Calculated work function and maximum atomic spin moment for films with (010) faces that contain cobalt

We calculated the work function and maximum atomic spin moment of 8 films with (010) faces that contain cobalt with PBEsol, using VASP 6.6.1. The results are collected in the table.

```
crystal,crystal structure,film,work function (eV),max. spin moment of an atom (μB)
CoNiB(010),Ima2,9.8 Å,4.402,1.300
Al3CoNi(010),Imm2,3.6 Å,4.435,0.933
Fe2Co3Mo(010),–,"12 Å, Mo at the surface",4.667,2.556
Co2Ge(010),Pnma,7.6 Å,4.833,1.298
Fe3Co5Cu2(010),–,"10 Å, Cu at the surface",4.873,2.619
FeCo(010),Imma,5.9 Å,4.914,2.729
CoNiPt(010),Imm2,5.4 Å,5.027,1.917
NaCoF4(010),Cmmm,10.7 Å,7.234,3.087
```

In most cases, the crystals with the larger work function also showed the larger maximum atomic spin moment. The trend did not hold for CoNiPt(010) and Fe3Co5Cu2(010): CoNiPt(010) had the larger work function (5.027 eV, against 4.873 eV for Fe3Co5Cu2(010)), but its maximum atomic spin moment, 1.917 μB, was smaller than that of Fe3Co5Cu2(010), 2.619 μB. The 3 crystals that contain nickel had a mean maximum atomic spin moment of 1.383 μB, the others one of 2.458 μB.